# On the effective electron mass, effective hole mass and band gap of crystals that contain oxygen

Each of the 6 crystals that contain oxygen in the table has been treated with revTPSS in VASP 6.6.1, and the effective electron mass, effective hole mass and band gap given there are the results of these calculations. The structures used here are those obtained from a preceding relaxation with r2SCAN+rVV10.

```
crystal	electron mass (mₑ)	hole mass (mₑ)	band gap (eV)
MnH2O2 (P-3m1)	0.4	1.17	0.539
CdH2O2 (P-3m1)	0.3	1.12	1.741
SnO (Cmce)	0.3	0.72	1.238
CaH2O2 (P-3m1)	0.5	1.24	4.536
AgCNO (Cm)	1.0	1.58	2.304
MgH2O2 (P-3m1)	0.4	1.24	4.760
```

The effective hole mass ranges from 0.72 mₑ for SnO to 1.58 mₑ for AgCNO. The table shows a general tendency for the effective electron mass to rise with the effective hole mass, even if individual crystals depart from it.